For 8 crystals that contain oxygen, we calculated the band gaps with PBE, using SIESTA 5.4.2. The results are given below. The calculations start from structures previously relaxed with PBEsol. Mean atomic masses are obtained from the formula and are not results of the calculations.

| crystal | band gap (eV) | mean atomic mass (u) |
|---|---|---|
| ScPb2SbO6 (Fm-3m) | 2.709 | 67.71 |
| BaSrNb2O6 (P4/mmm) | 0.000 | 50.68 |
| WMoO6 (Pmma) | 0.152 | 46.97 |
| BaCaNb2O6 (P4/mmm) | 0.000 | 45.92 |
| CaLaCo2O6 (Fm-3m) | 0.000 | 39.28 |
| AlGa3O6 (Pm) | 2.326 | 33.21 |
| SrZrAl2O6 (P4/mmm) | 1.748 | 32.88 |
| TiOF (R-3m) | 0.000 | 27.62 |

In this table, the band gap and the mean atomic mass vary largely independently of each other.